Band gap, volume per atom and formation energy for crystals that contain oxygen, as calculated

For 17 crystals that contain oxygen, the table gives the band gap, volume per atom and formation energy. These are calculated values, obtained with PBEsol in VASP 6.6.1.

```
crystal        structure  band gap (eV)  volume per atom (Å³)  formation energy (eV/atom)
GaInCd4O6           P2/m            0.0                 13.00                       -1.11
Cu2H3ClO3           R-3m            0.0                 10.34                       -0.84
ZrHf2Si4SnO16      P-4m2            3.3                 10.77                       -3.03
SrBiO3            P2_1/c            0.4                 15.40                       -1.94
LiGaO2              P3m1            0.8                 10.79                       -1.92
Ca4SbPO             Cmcm            1.0                 23.16                       -1.68
CuSbSe2O8             Pm            0.2                 14.42                       -0.72
VInCd2O6            C2/m            1.2                 11.63                       -1.62
AlPb2SbO6         P4/mmm            1.0                 12.11                       -1.75
LaSc2GaO6             R3            4.3                 11.91                       -3.16
NbSb3O10              Cm            1.3                 14.02                       -1.66
K2TiCoO4            Pmm2            0.0                 11.86                       -1.80
BaSrScBiO6            R3            2.0                 14.19                       -2.54
BeCuO2             I-42d            0.0                  8.71                       -1.59
CdCuO2            P4/nmm            0.0                 13.65                       -0.56
Li2Ta2PbO7        I4/mmm            2.2                 11.86                       -2.52
La2ScGaO6         P4/mmm            2.8                 12.33                       -3.10
```

If we compare two crystals, the one with the larger band gap will in most cases have the lower formation energy. NbSb3O10 and SrBiO3 go against this. Although NbSb3O10 has the larger band gap of the two (1.3 eV and 0.4 eV), its formation energy of -1.66 eV/atom is higher than the -1.94 eV/atom of SrBiO3.

The 3 crystals that contain scandium have a mean formation energy of -2.93 eV/atom, the others one of -1.62 eV/atom. The formation energy is highest for CdCuO2, at -0.56 eV/atom, and lowest for LaSc2GaO6, at -3.16 eV/atom.